The table lists the formation energy, elastic constant C12 and elastic constant C13 of 6 crystals that contain nickel, calculated with PET-OMat-S in UPET.

```
crystal	formation energy (eV/atom)	C12 (GPa)	C13 (GPa)
Ni2CN (P4/mmm)	0.823	217.5	197
Al6CoNiCu2 (P3m1)	-0.416	79.8	52
Nb2Co3Ni (P6_3/mmc)	-0.146	137.3	125
Fe3Ni2Pt (P3m1)	-0.042	142.8	89
NbNiSi4 (R-3m)	-0.278	109.8	83
NiPtRu2 (P-6m2)	0.150	199.2	180
```

Formation energy and elastic constant C12 put the crystals in the same order throughout.